For this exercise we calculated the volume per atom, density and density of states near the Fermi level of 15 crystals that contain selenium with rVV10, using the unnamed code, and collected the results in the table. The column with the mean atomic mass comes straight from the formula, not from the calculations.

| crystal | mean atomic mass (u) | volume per atom (Å³) | density (g/cm³) | DOS within 0.2 eV of the Fermi level (states/eV per atom) |
|---|---|---|---|---|
| Hg3SnTe2Se2 (Pm) | 141.7 | 28.31 | 8.3 | 0.44 |
| HfTeSe (C2/m) | 128.4 | 28.83 | 7.4 | 0.12 |
| CdPbSe2 (P4mm) | 119.4 | 28.96 | 6.8 | 0.18 |
| Sn3Te5Se (R3) | 119.2 | 31.74 | 6.2 | 0.58 |
| HfMoTe2Se2 (P3m1) | 114.6 | 26.02 | 7.3 | 0.38 |
| ZrHfTe2Se2 (P2/m) | 113.8 | 28.89 | 6.5 | 0.16 |
| HfWSe4 (P3m1) | 113.0 | 23.73 | 7.9 | 0.32 |
| TaMoTeSe3 (P3m1) | 106.9 | 23.35 | 7.6 | 0.49 |
| Zr3Te2Se4 (P3m1) | 93.9 | 27.83 | 5.6 | 0.19 |
| In2Se3 (P-3m1) | 93.3 | 26.97 | 5.7 | 0.29 |
| MoSnSe3S (P3m1) | 80.6 | 23.12 | 5.8 | 0.39 |
| VSe2 (P6_3/mmc) | 69.6 | 21.08 | 5.5 | 0.29 |
| TiSe2 (P-3m1) | 68.6 | 22.43 | 5.1 | 0.30 |
| Mo2SeS3 (P3m1) | 61.2 | 19.01 | 5.3 | 0.44 |
| Ga2SeS2 (P-3m1) | 56.5 | 23.48 | 4.0 | 0.56 |

Of the crystals in the table, Hg3SnTe2Se2 has the highest density, 8.3 g/cm³, and Ga2SeS2 has the lowest, 4.0 g/cm³. Crystals with a higher density mostly have a higher mean atomic mass as well, although this is a tendency rather than a strict rule. The tendency does not hold for HfWSe4 and CdPbSe2. The density of HfWSe4 is higher, 7.9 g/cm³ against 6.8 g/cm³, but its mean atomic mass, 113.0 u, is lower than that of CdPbSe2, 119.4 u. Why is CdPbSe2 less dense than HfWSe4 when its atoms are heavier? Density is the mean atomic mass divided by the volume per atom, and the volume per atom of CdPbSe2, 28.96 Å³, is well above the 23.73 Å³ of HfWSe4. That is the full explanation. Among the crystals that contain sulfur, 3 in number, the density averages 5.0 g/cm³. The other crystals average 6.7 g/cm³.